For 8 crystals that contain lithium, the volume per atom, minimum direct gap and formation energy given below were calculated with r2SCAN in VASP 6.6.1.

```
crystal,structure,volume per atom (Å³),minimum direct gap (eV),formation energy (eV/atom)
Li2ZrTeO6,R3,10.682,4.08,-2.37
Li7VAs4,C2/c,17.776,1.28,-0.80
Na2LiScCl6,Fm-3m,24.099,4.25,-2.12
LiZnSb,P6_3mc,20.195,0.81,-0.46
K2LiSbI6,Fm-3m,41.834,2.45,-1.19
Li3NbO4,I-42m,11.292,5.84,-2.65
CsLi3S2,P-3m1,32.310,3.31,-1.18
CaLiSb,P4/nmm,25.168,1.20,-1.08
```

The formation energy broadly decreases as the minimum direct gap increases across the table. Compared with CaLiSb, Li7VAs4 has a larger minimum direct gap (1.28 eV against 1.20 eV) but a higher formation energy (-0.80 eV/atom against -1.08 eV/atom), contrary to the trend. Among these crystals, the minimum direct gap is largest for Li3NbO4 (5.84 eV) and smallest for LiZnSb (0.81 eV).